### Volume per atom, density and formation energy of crystals of space group P3m1

For 8 crystals of space group P3m1 I have computed the volume per atom, density and formation energy with AM05, using SIESTA 5.4.2. The results are collected in the table below. The mean atomic mass is derived from the formula of each crystal and not from the calculations.

```
crystal    volume per atom (Å³)  mean atomic mass (u)  density (g/cm³)  formation energy (eV/atom)
W2MoN3                    11.53                 84.28           12.142                     -0.3633
HfMoN2                    10.71                 75.61           11.720                     -1.1314
HgCdTe2                   35.09                142.05            6.723                     -0.2692
ScInN2                    14.94                 46.95            5.218                     -0.9644
ScGaN2                    12.91                 35.67            4.589                     -1.2026
Ga3InAsP3                 22.45                 61.48            4.548                     -0.3049
ScAlN2                    12.31                 24.99            3.369                     -1.6105
AlBN2                      8.25                 16.45            3.312                     -1.1481
```

- The density ranges from 3.312 g/cm³ for AlBN2 to 12.142 g/cm³ for W2MoN3.
- By and large, density and mean atomic mass move in the same direction in this table.
- Consider W2MoN3 and HgCdTe2. The density is 12.142 g/cm³ for W2MoN3 and 6.723 g/cm³ for HgCdTe2, so W2MoN3 has the higher density. Its mean atomic mass, however, is lower: 84.28 u, as against 142.05 u.
- One might expect HgCdTe2, with its heavier atoms, to be denser than W2MoN3. It is not, because each atom in HgCdTe2 occupies 35.09 Å³, compared with 11.53 Å³ in W2MoN3, and this extra volume more than offsets the extra mass.
- Among the crystals that contain scandium, of which there are 3, the density averages 4.392 g/cm³, while among the rest it averages 7.689 g/cm³.
- The series ScAlN2 3.369 g/cm³, ScGaN2 4.589 g/cm³, ScInN2 5.218 g/cm³ differs in a single element, taken from successive rows of one group, and the density grows steadily along it.